Here you find calculated substitution energy, distance to the site's neighbours and change in volume per atom for 10 arsenic-doped crystals. The method is PET-OMat-S, and the program is UPET.

| crystal | crystal structure | defect | substitution energy (eV) | mean distance to neighbours (Å) | change in volume (%) |
|---|---|---|---|---|---|
| ScAuSn | half-Heusler | As-doped, cell of 24 atoms | 0.5 | 2.835 | -0.765 |
| Ir | fcc | As-doped, cell of 36 atoms | 1.3 | 2.764 | 0.314 |
| ZrSiS | P4/nmm | As-doped, cell of 24 atoms | 0.1 | 2.707 | 0.592 |
| Mg3P2 | Ia-3 | As-doped, cell of 40 atoms | 0.2 | 2.649 | 0.604 |
| CoNi3Si8 | Cmmm | As-doped, cell of 24 atoms | 0.9 | 2.603 | 2.010 |
| Cd3Se2S | Cm | As-doped, cell of 36 atoms | 1.7 | 2.589 | 0.816 |
| MgCd5S6 | P3m1 | As-doped, cell of 36 atoms | 2.0 | 2.583 | 1.011 |
| Ni2Ge | P6_3/mmc | As-doped, cell of 36 atoms | 0.4 | 2.541 | 0.271 |
| HfN | rock salt | As-doped, cell of 54 atoms | 5.1 | 2.486 | 2.631 |
| MoSiC2 | P6_3mc | As-doped, cell of 32 atoms | -0.1 | 2.437 | 3.628 |

Of all crystals in the table, As-doped HfN has the highest substitution energy (5.1 eV). As-doped MoSiC2 has the lowest substitution energy (-0.1 eV). The change in volume per atom does not tell you much about the substitution energy here. We see no clear trend.

The defects are neutral. Their energies are for atoms exchanged with the pure elements.